Table of maximum atomic spin moments for crystals of four elements

The 10 crystals of four elements in the table are listed with their maximum atomic spin moments. These were obtained from calculations with r2SCAN in VASP 6.6.1. The structures used here are those relaxed with PBE+U. The column of mean atomic mass is derived from the formula and is not a result of the calculations.

```
crystal      structure  max. spin moment of an atom (μB)  mean atomic mass (u)
ZrMnInF7          Cmcm                              4.64                 39.40
Rb4FeCu3F12       Amm2                              4.26                 40.82
FeCo3Ag4O8        R-3m                              4.09                 49.51
CoNiAgF6        P4_2nm                              2.98                 37.72
NaMn2CoO6         C2/m                              2.94                 28.78
MnTl2I6O18         R-3                              2.88                 56.04
K2LiCrF6         Fm-3m                              2.86                 25.11
CsCrCuF6          C2/c                              2.85                 40.27
Sr3CoRuO6         C2/c                              2.68                 47.17
Ca3ScCoO6         R-3c                              0.00                 29.10
```

In the table, ZrMnInF7 has the largest maximum atomic spin moment, at 4.64 μB, and Ca3ScCoO6 has the smallest maximum atomic spin moment, at 0.00 μB. No clear connection between the maximum atomic spin moment and the mean atomic mass can be seen here. With maximum atomic spin moment values of 2.86 μB and 2.85 μB, K2LiCrF6 and CsCrCuF6 are nearly alike in this respect, yet their mean atomic mass is 25.11 u and 40.27 u, respectively.

Calculations of this kind do not show whether all of these crystals can be made. Some of them exist only on paper.